For 6 point defects in crystals that contain cadmium I computed the change in volume per atom, density of states near the Fermi level and distance to the site's neighbours with r2SCAN in the unnamed code. The table gives the results.

```
crystal     crystal structure                      defect  change in volume (%)  DOS within 0.4 eV of the Fermi level (states/eV per atom)  mean distance to neighbours (Å)
Mg4CdTe4Se               R-3m  Bi-doped, cell of 30 atoms                  0.48                                                        0.2                           3.0412
Cd3SeS2                 P-3m1                    5.56% Bi                  1.74                                                        0.1                           2.9266
Cd2SnSe2S                P3m1                    12.5% Ga                 -0.84                                                        0.1                           2.8058
LaCd2Ru2B              P4/mmm  Ag-doped, cell of 24 atoms                  1.24                                                        0.5                           2.2791
RbCd4As3                 R-3m                     8.33% C                 -2.37                                                        0.1                           2.2440
Cd5HgO6                  C2/m  Ga-doped, cell of 36 atoms                 -0.85                                                        0.0                           2.0706
```

At the top of the range in distance to the site's neighbours is Bi-doped Mg4CdTe4Se with 3.0412 Å, at the bottom Ga-doped Cd5HgO6 with 2.0706 Å. The distance to the site's neighbours and the change in volume per atom tend to go together: a larger distance to the site's neighbours mostly comes with a larger change in volume per atom. This does not hold for Bi-doped Mg4CdTe4Se and Cd3SeS2 with 5.56% Bi. With 3.0412 Å against 2.9266 Å, Bi-doped Mg4CdTe4Se has the larger distance to the site's neighbours, yet its change in volume per atom is smaller: 0.48 % against 1.74 %. The mean distance to the site's neighbours is 2.9245 Å for the 3 crystals that contain selenium and 2.1979 Å for the remaining ones. With a distance to the site's neighbours of 2.2791 Å for Ag-doped LaCd2Ru2B and 2.2440 Å for RbCd4As3 with 8.33% C, the two are close, yet the change in volume per atom differs clearly: 1.24 % against -2.37 %.